## Computed maximum zone-centre phonon frequency without LO shift, elastic constant C44 and minimum optical phonon frequency across crystals that contain cadmium

The table below lists the maximum zone-centre phonon frequency without LO shift, elastic constant C44 and minimum optical phonon frequency of 12 crystals that contain cadmium, all calculated with SevenNet-0+D3(BJ) in SevenNet.

```
crystal,structure,"max. phonon at Γ, no LO shift (cm⁻¹)",C44 (GPa),min. optical phonon at Γ (cm⁻¹)
CdSe3C,R-3c,778,11.5,-55
MgGa4CdO8,F-43m,741,84.0,119
ZrCdO3,R3c,726,64.2,87
ZnCdHgTe3,P3m1,166,8.3,20
Cd4SiSnO8,F-43m,749,35.8,59
Cs2CdS2O6,R-3m,921,5.7,67
MnCdSe2,R3m,220,9.4,36
Cd4TeSeS2,P3m1,271,9.5,23
ZnBeCdTe3,P3m1,431,9.6,26
CdHgTeS,P3m1,248,4.3,22
Mg2ZnCdS4,P3m1,360,16.5,39
Mg4ZnCdO6,P-3m1,605,64.7,73
```

On the whole, the elastic constant C44 rises along with the minimum optical phonon frequency: where the minimum optical phonon frequency is higher, the elastic constant C44 is usually higher too. Not every pair follows the trend. Compare Cs2CdS2O6 and CdSe3C: the minimum optical phonon frequency is 67 cm⁻¹ for Cs2CdS2O6 and -55 cm⁻¹ for CdSe3C, while the elastic constant C44 is 5.7 GPa and 11.5 GPa, so here the elastic constant C44 is lower for the crystal whose minimum optical phonon frequency is higher. If we split the table into the 5 crystals that contain oxygen and the remaining ones, the mean elastic constant C44 is 50.9 GPa for the first group and 9.9 GPa for the second.

When you look through the phonon frequencies in the table, keep in mind that a negative value stands for an imaginary frequency, so any such value shows that the structure is not stable in this form.